Results for the band gaps of crystals of space group R3m that contain selenium

Using VASP 6.6.1 and TPSS, we determined the band gaps of 8 crystals of space group R3m that contain selenium. The table summarizes these results. All calculations used structures previously relaxed with PBEsol. The mean atomic mass was not a result of the calculations but followed from the chemical formula. The calculations did not show that all of the crystals can be prepared. Some of them exist only on paper.

```
crystal       mean atomic mass (u)  band gap (eV)
BeCdSeS                       58.1           2.15
Cd2Hg3Te2Se3                 131.9           0.00
CaZnTeSe                      78.0           0.83
GaAuTeSe                     118.3           0.00
Zn5Te4Se                      91.6           0.93
Mg5Te4Se                      71.1           2.29
Pb4Te3Se                     161.3           0.48
VTl3Se3S                     116.6           1.48
```

Crystals with a larger band gap mostly showed a lower mean atomic mass. The comparison of VTl3Se3S with CaZnTeSe ran counter to this: a band gap of 1.48 eV against 0.83 eV came with a mean atomic mass of 116.6 u against 78.0 u, so the mean atomic mass of VTl3Se3S was higher.